## Table of calculated elastic constant C11 and longitudinal speed of sound: crystals that contain bromine

The values in this table come from PBE calculations in SIESTA and cover the elastic constant C11 and longitudinal speed of sound of 10 crystals that contain bromine.

```
crystal	structure	C11 (GPa)	longitudinal speed of sound (km/s)
Tl3Br2Cl	P-6m2	20.56	2.0
KTlBr2	P-3m1	23.79	2.5
CsBr	CsCl type	33.51	2.6
Cs2InSbBr6	Fm-3m	46.44	2.7
CuAgBr2	R3m	38.71	2.8
BaBr2	fluorite	45.16	3.0
Li3AuBr4	I4/mmm	52.37	3.1
Cu4Br3Cl	Pm-3m	71.19	3.4
NaLiBrCl	R3m	42.33	4.1
Ti4P2IBr	P-6m2	140.53	5.5
```

The highest longitudinal speed of sound belongs to Ti4P2IBr (5.5 km/s), the lowest to Tl3Br2Cl (2.0 km/s). Crystals with a higher elastic constant C11 mostly have a higher longitudinal speed of sound as well. The tendency does not hold between Cs2InSbBr6 and NaLiBrCl: the elastic constant C11 is 46.44 GPa for Cs2InSbBr6 and 42.33 GPa for NaLiBrCl, but the longitudinal speed of sound is 2.7 km/s for Cs2InSbBr6 and 4.1 km/s for NaLiBrCl, so Cs2InSbBr6 has the lower longitudinal speed of sound.